Calculated maximum zone-centre phonon frequency without LO shift, Debye temperature and longitudinal speed of sound of crystals that contain scandium

Here are 20 crystals that contain scandium with their maximum zone-centre phonon frequency without LO shift, Debye temperature and longitudinal speed of sound. Every value was computed with MACE-MPA-0, and the runs were done in MACE 0.3.16.

```
crystal     structure  max. phonon at Γ, no LO shift (cm⁻¹)  elastic Debye temperature (K)  longitudinal speed of sound (km/s)
Sc2SiSnO7          Cm                                984.07                          478.1                               6.709
ScNb2AlO8          Cm                                870.60                          539.3                               7.564
Sc2ZnGeO6       P-6m2                                794.20                          446.5                               6.433
ScAl3In2N6       P3m1                                782.28                          516.2                               7.170
ScTaPb2O6        Amm2                                709.76                          337.5                               4.500
Sc5Al2N7         R-3m                                683.51                          883.2                               9.863
ScAlGaN3         P3m1                                667.64                          726.3                               8.575
SrSc2ZrO6      Pmc2_1                                649.39                          544.9                               7.200
Y2Sc5N7          C2/m                                636.20                          781.8                               8.916
Ba2ScCu3O7       Pmmm                                616.53                          386.6                               4.891
ScInO3           R-3c                                605.12                          424.8                               6.085
Sc5GaN6         P-6m2                                598.54                          609.9                               7.994
Sc3Ga2InN6         Cm                                589.10                          623.5                               7.509
ScIn3O6            R3                                584.08                          457.9                               6.239
ScCuSn2O6          R3                                583.90                          443.5                               5.920
YScTi2O6       P2_1/c                                581.96                          509.2                               6.838
LuScTi2O6       P-3m1                                575.87                          467.2                               6.709
CaScSi         P4/nmm                                244.81                          383.2                               5.718
Sc2GaCo        P4/mmm                                218.05                          382.6                               5.308
ScTiPt2          Amm2                                217.90                          233.9                               4.122
```

Sorting the table by longitudinal speed of sound shows that the Debye temperature mostly increases along with it, in the sense that a higher longitudinal speed of sound tends to go with a higher Debye temperature. An exception to this trend shows up with ScNb2AlO8 and SrSc2ZrO6. Although ScNb2AlO8 has the higher longitudinal speed of sound of the two (7.564 km/s against 7.200 km/s), its Debye temperature is lower, at 539.3 K against 544.9 K.

Among these crystals, Sc5Al2N7 has the highest Debye temperature, at 883.2 K, while ScTiPt2 has the lowest Debye temperature, at 233.9 K. Splitting the table helps here: crystals that contain nitrogen (6 of them) average 690.1 K in Debye temperature, the remaining ones 431.1 K.